Lattice parameters a across a set of crystals of space group P-6m2

For 6 crystals of space group P-6m2 the table gives lattice parameters a. The numbers were calculated with PBEsol, run in the unnamed plane-wave code. The mean atomic mass is not a calculated result. It follows directly from the formula.

```
crystal  mean atomic mass (u)  a (Å)
TaP                     106.0  3.282
MoP                      63.5  3.206
GaSe                     74.3  3.747
WN                       98.9  2.843
WC                       97.9  2.899
NbN                      53.5  2.935
```

Looking at lattice parameter a, the range runs from 2.843 Å for WN up to 3.747 Å for GaSe. There is no clear pattern between lattice parameter a and mean atomic mass across these crystals. Compare WC and NbN: the lattice parameter a is almost equal (2.899 Å against 2.935 Å), the mean atomic mass is not (97.9 u against 53.5 u).